**Elastic constant C44, Debye temperature and longitudinal speed of sound in crystals that contain platinum**

This table reports calculated elastic constant C44, Debye temperature and longitudinal speed of sound for 7 crystals that contain platinum. The calculations used PET-OMAD-S in UPET. The column for mean atomic mass is derived from the formula and does not depend on the calculations.

```
crystal              C44 (GPa)  mean atomic mass (u)  elastic Debye temperature (K)  longitudinal speed of sound (km/s)
SrGa2Pt3 (P6/mmm)        57.68                135.38                            287                               4.193
LiPt5 (P6/mmm)           82.35                163.72                            298                               4.378
CdPtF6 (R-3)             27.48                 52.68                            210                               2.751
Ta2Al5Pt (P4/mmm)        71.78                 86.49                            369                               5.119
GaAgPtRu (F-43m)         69.81                118.44                            258                               4.402
InPt2 (cubic Laves)      60.42                168.33                            193                               3.650
Ti2Pt2SiGe (P-4m2)       81.89                 97.77                            336                               5.099
```

The lowest elastic constant C44 in the table is that of CdPtF6 (27.48 GPa), and the highest elastic constant C44 is that of LiPt5 (82.35 GPa). In most cases, the elastic constant C44 is higher where the longitudinal speed of sound is higher. Ta2Al5Pt and LiPt5 run counter to this trend. The longitudinal speed of sound is 5.119 km/s for Ta2Al5Pt and 4.378 km/s for LiPt5, whereas the elastic constant C44 is 71.78 GPa and 82.35 GPa, so that the elastic constant C44 of Ta2Al5Pt is lower despite its higher longitudinal speed of sound.